The table lists the outward shift of the neighbours, maximum shift of a host atom and defect formation energy of 14 point defects in crystals that contain silicon, calculated with PBEsol in VASP.

```
crystal     crystal structure                                                             defect  mean outward shift of neighbours (Å)  max. shift of a host atom (Å)  defect formation energy (eV)
Y3SiF5                  P-62m                          F vacancy (3-fold site), cell of 26 atoms                                   0.0                          0.042                         6.250
Ti2Pt2SiGe                R3m  Ti-on-Pt antisite (next to 1 Ge, 3 Si and 4 Ti), cell of 24 atoms                                   0.0                          0.029                         4.824
LaIrSi3                  I4mm                                       La vacancy, cell of 24 atoms                                   0.0                          0.098                         4.750
TiSiC2                 P6_3mc                                 C-on-Si antisite, cell of 32 atoms                                  -0.2                          0.297                         4.688
ZrTiWSi6                   P2                                       Zr vacancy, cell of 35 atoms                                  -0.1                          0.158                         3.908
GeSiC2                    R3m                                 C-on-Si antisite, cell of 28 atoms                                  -0.2                          0.234                         3.848
CoNiSi4                P4/mmm                                Si-on-Co antisite, cell of 24 atoms                                   0.1                          0.115                         3.809
LaNi2Si                  R-3m                                       La vacancy, cell of 31 atoms                                   0.0                          0.217                         3.675
PdPtSi2                P2_1/m                                       Pt vacancy, cell of 31 atoms                                  -0.1                          0.216                         2.362
Si10GeSn                   Cm                        Si vacancy (site 1 of 10), cell of 35 atoms                                  -0.3                          0.510                         2.233
WSiC2                    P3m1                    C-on-W antisite (site 2 of 2), cell of 32 atoms                                  -0.4                          0.575                         1.937
Ir2RuSi6                P-3m1                 Ru-on-Si antisite (next to 4 Ir), cell of 36 atoms                                   0.0                          0.076                         1.212
SiGe7Sn4                 P3m1                  Si-on-Ge antisite (site 7 of 7), cell of 36 atoms                                   0.0                          0.040                         0.205
ZrHf2TiSi8               C222                                Zr-on-Hf antisite, cell of 24 atoms                                   0.0                          0.008                        -0.118
```

As a rule, the outward shift of the neighbours falls as the maximum shift of a host atom rises, although individual crystals deviate. The tendency does not hold for the Si-on-Co antisite in CoNiSi4 and the Ti-on-Pt antisite in Ti2Pt2SiGe. Although the Si-on-Co antisite in CoNiSi4 has a larger maximum shift of a host atom (0.115 Å against 0.029 Å), its outward shift of the neighbours is larger (0.1 Å against 0.0 Å). The 3 crystals that contain carbon have a mean maximum shift of a host atom of 0.369 Å, against 0.137 Å for the others. Of the crystals in the table, the C-on-W antisite in WSiC2 has the largest maximum shift of a host atom, at 0.575 Å, and the Zr-on-Hf antisite in ZrHf2TiSi8 has the smallest maximum shift of a host atom, at 0.008 Å.